Point defects in crystals that contain tin: gap between filled and empty levels and change in volume per atom

Quantum ESPRESSO calculations with vdW-DF3-opt2 give the gap between filled and empty levels and change in volume per atom of the 6 point defects in crystals that contain tin listed here.

```
crystal     crystal structure                      defect  gap between filled and empty levels (eV)  change in volume (%)
HfPtSn2S8                P3m1  Se-doped, cell of 36 atoms                                      0.60                 0.630
SnO2                   rutile                      25% Au                                      0.00                 1.020
CdSnAs2                 I-42d  In-doped, cell of 32 atoms                                      0.00                 0.795
Cd2Sn2Sb3P                 C2                      25% Bi                                      0.00                 0.402
CaSnO3                    R-3  Pb-doped, cell of 40 atoms                                      2.47                 0.959
SnS2                 I4_1/amd  Pb-doped, cell of 24 atoms                                      0.29                 1.397
```

Sorting by gap between filled and empty levels reveals no consistent pattern in the change in volume per atom.